# In-plane Young's modulus and mean nearest-neighbour distance: results for single layers

For 15 single layers, in-plane Young's modulus and mean nearest-neighbour distance were calculated with r2SCAN using GPAW. The results are listed below.

| crystal | in-plane Young's modulus (N/m) | mean nearest-neighbour distance (Å) |
|---|---|---|
| InI | 11.9 | 3.18 |
| AlTe | 24.2 | 2.61 |
| CdI2 | 24.4 | 3.01 |
| Bi | 27.1 | 3.02 |
| AlSe | 35.2 | 2.45 |
| Sb | 36.5 | 2.86 |
| PdTe2 | 38.9 | 2.60 |
| GaInTe2 | 53.6 | 2.69 |
| GaInS2 | 71.2 | 2.44 |
| TiS2 | 85.6 | 2.43 |
| WTe2 | 92.1 | 2.72 |
| MoTeSe | 95.5 | 2.59 |
| WTeSe | 107.7 | 2.60 |
| Si5C3 | 132.4 | 1.85 |
| WMoS4 | 138.8 | 2.40 |

In-plane Young's modulus generally runs against mean nearest-neighbour distance: crystals whose mean nearest-neighbour distance is larger mostly have a lower in-plane Young's modulus. The tendency does not hold for WTe2 and AlSe. With mean nearest-neighbour distance values of 2.72 Å and 2.45 Å, the in-plane Young's modulus of WTe2 is higher: 92.1 N/m against 35.2 N/m.